The defect formation energy, maximum shift of a host atom and outward shift of the neighbours given here for 9 point defects in crystals that contain ruthenium were obtained by calculation, with SevenNet-l3i5 as the method and SevenNet as the code.

| crystal | crystal structure | defect | defect formation energy (eV) | max. shift of a host atom (Å) | mean outward shift of neighbours (Å) |
|---|---|---|---|---|---|
| PdRuSi4 | R-3m | Ru vacancy, cell of 23 atoms | 1.8 | 1.523 | -0.2 |
| BaSrRu2O6 | Imm2 | O vacancy (site 1 of 3), cell of 29 atoms | 3.0 | 0.399 | 0.1 |
| Al3Ru2 | I4/mmm | Al vacancy (next to 9 Al and 5 Ru), cell of 44 atoms | 1.1 | 0.201 | 0.0 |
| Ru4SiGe3 | R3 | Ge-on-Si antisite, cell of 32 atoms | 0.7 | 0.113 | 0.1 |
| Ir6Ru | C2/m | Ir vacancy (next to 9 Ir and 3 Ru), cell of 27 atoms | 1.3 | 0.061 | 0.0 |
| TaRuSb | half-Heusler | Ta-on-Sb antisite, cell of 24 atoms | 1.6 | 0.057 | -0.1 |
| AlRu | CsCl type | Ru vacancy, cell of 31 atoms | 1.0 | 0.046 | 0.0 |
| LaRu2Si2 | I4/mmm | La vacancy, cell of 24 atoms | 4.1 | 0.044 | 0.0 |
| Ru | fcc | Ru vacancy, cell of 26 atoms | 1.7 | 0.023 | 0.0 |

Within this set of crystals, the outward shift of the neighbours does not depend on the maximum shift of a host atom in any evident manner. The 3 crystals that contain silicon have a mean maximum shift of a host atom of 0.560 Å, while the remaining crystals average 0.131 Å. The largest maximum shift of a host atom in this set belongs to the Ru vacancy in PdRuSi4 (1.523 Å), and the smallest maximum shift of a host atom belongs to the Ru vacancy in Ru (0.023 Å).

The workflow considers neutral defects only, with energies for atoms taken from or given to the pure elements.